For 10 crystals that contain iron we calculated net spin moment per atom outside the frozen 4f shells, volume per atom and band gap on the k-point mesh with PBE+U, using VASP 6.6.1, and collected the results in the table. Gaps under 0.1 eV are given as zero. The column for mean atomic mass is taken from the formula, not from the calculations.

```
crystal       structure  net moment per atom, without frozen 4f (μB)  mean atomic mass (u)  volume per atom (Å³)  gap on the k-point mesh (eV)
ErYFe2O6         Pmc2_1                                          0.0                    46                 11.45                          2.91
LaDyFe2O6        Pmc2_1                                          0.0                    51                 12.03                          2.82
SrEr2Fe2O7       I4/mmm                                          0.0                    54                 12.36                          2.90
Pr2VFeO6         P2_1/c                                          0.3                    48                 12.42                          1.34
TmFeO3               Cc                                          0.0                    55                 12.43                          1.77
Sr4Tm2Fe7O15       Cmmm                                          1.1                    47                 13.64                          0.14
GdTmFe2Ni8         Pmm2                                          0.1                    76                 13.79                          0.00
BaErFe4O7            P1                                          0.1                    49                 14.29                          1.80
Nd3GdFe3Si8        Pmm2                                          0.5                    65                 18.12                          0.00
Nd2EuFeGe2         Pnma                                          0.9                   107                 25.93                          0.00
```

The 3 crystals that contain erbium have a mean net spin moment per atom outside the frozen 4f shells of 0.0 μB. The others average 0.4 μB. There is a tendency for the net spin moment per atom outside the frozen 4f shells to be smaller in crystals whose band gap on the k-point mesh is larger. Sr4Tm2Fe7O15 and GdTmFe2Ni8 go against this. The band gap on the k-point mesh is 0.14 eV for Sr4Tm2Fe7O15 and 0.00 eV for GdTmFe2Ni8, while the net spin moment per atom outside the frozen 4f shells is 1.1 μB for Sr4Tm2Fe7O15 and 0.1 μB for GdTmFe2Ni8, so Sr4Tm2Fe7O15 has the larger net spin moment per atom outside the frozen 4f shells despite its larger band gap on the k-point mesh.